**Densities of crystals that contain tantalum**

We calculated the densities of 6 crystals that contain tantalum with PBE, using the unnamed plane-wave code. The table collects the results. Mean atomic mass comes straight from the formula, not from the calculations. Volumes from PBE are usually slightly larger than measured ones, which makes the densities slightly too low.

```
crystal,density (g/cm³),mean atomic mass (u)
TaBiO (P4/mmm),11.90,135.3
Ta2F (P-3m1),12.36,127.0
TaWC2 (R-3m),14.90,97.2
TaSi2 (P-6m2),8.00,79.0
TaSi2 (R-3m),7.51,79.0
TaSi3 (ReO3 type),3.74,66.3
```

The density ranges from 3.74 g/cm³ for TaSi3 up to 14.90 g/cm³ for TaWC2. Crystals with a higher density mostly have a higher mean atomic mass too. TaBiO and TaWC2 are one counterexample. The density of TaWC2 (14.90 g/cm³) is higher than that of TaBiO (11.90 g/cm³), but the mean atomic mass of TaWC2 (97.2 u) is lower than that of TaBiO (135.3 u). Compared with TaWC2, TaBiO has heavier atoms and still the lower density. That follows from the room its atoms take up, 18.9 Å³ against 10.8 Å³, since density is mean atomic mass divided by volume per atom. The 3 crystals that contain silicon have a mean density of 6.42 g/cm³. The others average 13.05 g/cm³.